**Overview of the calculated density and lattice parameter a of crystals of space group R-3m that contain copper**

The table collects the calculated density and lattice parameter a of 9 crystals of space group R-3m that contain copper, obtained with MEAM as implemented in LAMMPS 22 Jul 2025. Unlike the other quantities, the mean atomic mass was not calculated but derived from the formula.

```
crystal  mean atomic mass (u)  density (g/cm³)  a (Å)
CuPt                      129             15.5  2.669
Cu3Pt2                    116             14.4  2.674
Cu4Pt                      90             11.7  2.620
Cu6Pt                      82             10.9  2.604
ZrCu                       77              7.1  3.071
NiCu3                      62              9.0  2.538
Ni2Cu3                     62              9.0  2.529
CoCu                       61              8.8  2.516
Co6Cu                      60              8.8  2.505
```

Values of the lattice parameter a range from 2.505 Å for Co6Cu to 3.071 Å for ZrCu. Crystals with a larger lattice parameter a tend to have a higher mean atomic mass as well. Counter to the trend, ZrCu shows a mean atomic mass of 77 u, which is lower than the 129 u found for CuPt, even though ZrCu has the larger lattice parameter a (3.071 Å against 2.669 Å).